**Results for films with (10-10) faces: minimum direct gap, ionisation energy and surface energy**

The table lists minimum direct gap, ionisation energy and surface energy for 16 films with (10-10) faces. All values were calculated with PBEsol in VASP.

| crystal | crystal structure | film | minimum direct gap (eV) | ionisation energy (eV) | surface energy (J/m²) |
|---|---|---|---|---|---|
| GaAs(10-10) | wurtzite | 13.9 Å | 0.79 | 4.88 | 0.6 |
| ZnTe(10-10) | P6_422 | 13.5 Å | 0.80 | 4.90 | 0.3 |
| AlGa3In2As6(10-10) | P31m | 12.3 Å | 0.99 | 4.98 | 0.5 |
| LiAgF2(10-10) | R-3m | 4.3 Å | 1.09 | 4.88 | 0.7 |
| In6SbAs3P2(10-10) | P31m | 6.4 Å | 1.26 | 5.21 | 0.6 |
| AlGaCu2O4(10-10) | P-3m1 | 12.6 Å | 1.45 | 5.03 | 0.9 |
| LiGaS2(10-10) | P-3m1 | 12.2 Å | 1.53 | 6.26 | 0.5 |
| Al6SeC3S2(10-10) | P31m | 10.4 Å | 1.53 | 4.83 | 1.1 |
| Sc2AlN3(10-10) | P-3m1 | 5.3 Å | 1.72 | 4.85 | 2.7 |
| AlN(10-10) | P6_3/mmc | 17.2 Å | 1.87 | 4.63 | 2.0 |
| BaZnO2(10-10) | P3_121 | 17.0 Å | 2.09 | 4.21 | 0.9 |
| ZnS(10-10) | wurtzite | 16.4 Å | 2.22 | 5.96 | 0.5 |
| MgS(10-10) | wurtzite | 7.0 Å | 3.30 | 6.54 | 0.6 |
| LaScO3(10-10) | P6_3/mmc | 6.5 Å | 3.66 | 5.64 | 0.7 |
| LuF3(10-10) | P-3m1 | 13.4 Å | 6.61 | 8.77 | 0.3 |
| Li2HfF6(10-10) | P-31m | 12.9 Å | 7.60 | 8.79 | 0.3 |

The ionisation energy is highest for Li2HfF6(10-10) (8.79 eV) and lowest for BaZnO2(10-10) (4.21 eV). Most pairs of crystals follow one pattern. The one with the higher surface energy has the lower ionisation energy. This does not hold for MgS(10-10) and ZnTe(10-10). MgS(10-10) has the higher surface energy of the two, 0.6 J/m² against 0.3 J/m². Its ionisation energy of 6.54 eV is higher than the 4.90 eV of ZnTe(10-10). Crystals that contain fluorine, 3 of them, have a mean ionisation energy of 7.48 eV. The remaining ones have a mean of 5.22 eV.